The table lists the lattice parameter b, lattice parameter c and volume per atom of 6 crystals of space group Pmn2_1 that contain nitrogen, all calculated with PBEsol in SIESTA 5.4.2.

```
crystal	b (Å)	c (Å)	volume per atom (Å³)
HfTiN	5.1654	5.07	13.63
TiMoN	5.1686	4.68	11.85
TiNbN	5.2941	4.81	12.62
RuAsN	5.6005	4.72	12.46
GaInN2	5.9118	5.43	13.49
Ga2AsN	7.3616	4.99	16.51
```

Crystals with a larger volume per atom tend to have a larger lattice parameter c as well. Compare Ga2AsN with GaInN2: the volume per atom of Ga2AsN, 16.51 Å³, exceeds that of GaInN2, 13.49 Å³, yet the lattice parameter c of Ga2AsN, 4.99 Å, is smaller than the 5.43 Å of GaInN2.